Calculations with PBE+D3(BJ) in Quantum ESPRESSO give the band gaps shown here. The set holds 8 crystals with the rock-salt structure. The geometry was not relaxed here. That step used PBE beforehand. The mean atomic mass is not a calculated result. It follows from the formula.

| crystal | band gap (eV) | mean atomic mass (u) |
|---|---|---|
| CdTe | 0.000 | 120.00 |
| MgO | 4.485 | 20.15 |
| NaBr | 4.085 | 51.45 |
| InAs | 0.000 | 94.87 |
| CdO | 0.000 | 64.20 |
| NaCl | 5.018 | 29.22 |
| ZnO | 0.772 | 40.69 |
| AlAs | 0.000 | 50.95 |

- A similar mean atomic mass does not mean a similar band gap. NaBr and AlAs show this: 51.45 u and 50.95 u, but 4.085 eV and 0.000 eV.
- Crystals with a higher mean atomic mass mostly have a smaller band gap. The trend is not strict.
- Not every crystal fits. NaBr has a higher mean atomic mass than ZnO (51.45 u against 40.69 u), but a larger band gap (4.085 eV against 0.772 eV).